The following table reports the volume per atom, minimum optical phonon frequency and maximum zone-centre phonon frequency without LO shift of 7 crystals of three elements. All values were computed at the SevenNet-l3i5 level with SevenNet.

```
crystal,volume per atom (Å³),min. optical phonon at Γ (cm⁻¹),"max. phonon at Γ, no LO shift (cm⁻¹)"
MgAg4Ge (P-6m2),18.37,-56.6,241.09
Hf4Cr3N7 (C2/m),10.63,-83.3,536.48
GeSnN2 (R-3m),12.92,-107.9,546.61
La3FeO6 (P3m1),15.14,-106.6,615.50
LiWO3 (R-3c),10.99,-264.4,620.68
TiTaO4 (P-4m2),10.46,-81.1,624.66
FeNi3B3 (Cc),8.61,90.3,695.47
```

- In general, a larger volume per atom is accompanied by a lower maximum zone-centre phonon frequency without LO shift.
- One departure from the trend involves La3FeO6 and Hf4Cr3N7: La3FeO6 has the larger volume per atom of the two (15.14 Å³ versus 10.63 Å³) but the higher maximum zone-centre phonon frequency without LO shift (615.50 cm⁻¹ versus 536.48 cm⁻¹).
- The volume per atom ranges from 8.61 Å³ for FeNi3B3 to 18.37 Å³ for MgAg4Ge.

In the phonon frequencies listed in the table, negative values denote imaginary frequencies. An imaginary frequency indicates that the structure is not stable in this form.